## Computed density, band gap and lattice parameter a for a set of crystals of space group P4/nmm that contain tellurium

Using SIESTA, we computed the density, band gap and lattice parameter a of 6 crystals of space group P4/nmm that contain tellurium at the LDA level. The results are listed in the table. The mean atomic mass is determined by the composition and is therefore not an outcome of the calculations.

| crystal | mean atomic mass (u) | density (g/cm³) | band gap (eV) | a (Å) |
|---|---|---|---|---|
| KLiTe | 57.88 | 3.48 | 2.63 | 4.7073 |
| NaLiTe | 52.51 | 3.74 | 2.32 | 4.4249 |
| NaCuTe | 71.38 | 5.65 | 0.85 | 4.2656 |
| HfSiTe | 111.39 | 9.11 | 0.00 | 3.6374 |
| Cd2TeSe | 107.85 | 7.40 | 0.00 | 4.0914 |
| SnPbTeSe | 133.12 | 7.49 | 0.00 | 4.3656 |

In general, the band gap decreases as the density increases, so that a higher density mostly goes with a smaller band gap.